### Effective hole mass, band gap and density of crystals that contain titanium

This table collects calculated effective hole mass, band gap and density for 10 crystals that contain titanium, obtained with PBEsol in VASP.

| crystal | structure | hole mass (mₑ) | band gap (eV) | density (g/cm³) |
|---|---|---|---|---|
| Ti4PdPt3Ge4 | P-43m | 0.70 | 0.87 | 9.44 |
| Lu4Ti3O12 | R-3 | 0.90 | 2.69 | 8.25 |
| ZrHf2TiO8 | P2/m | 1.99 | 2.32 | 7.24 |
| Ba3HfTi2O9 | P-3m1 | 1.12 | 2.17 | 6.98 |
| CsLuTi2O6 | Amm2 | 1.52 | 2.42 | 6.63 |
| TiSn3O8 | Immm | 1.55 | 1.82 | 6.24 |
| ZrTiGe2O8 | I-4m2 | 2.40 | 2.86 | 5.13 |
| TiO2 | fluorite | 0.57 | 1.07 | 4.85 |
| Mg2ZrHfTi2O10 | Cm | 3.06 | 3.06 | 4.85 |
| BaTiSO2 | Pmm2 | 0.80 | 1.38 | 4.76 |

Most crystals with a larger effective hole mass also show a larger band gap. TiSn3O8 and Lu4Ti3O12 are one exception to this tendency: TiSn3O8 has the larger effective hole mass (1.55 mₑ against 0.90 mₑ), yet its band gap is smaller (1.82 eV against 2.69 eV).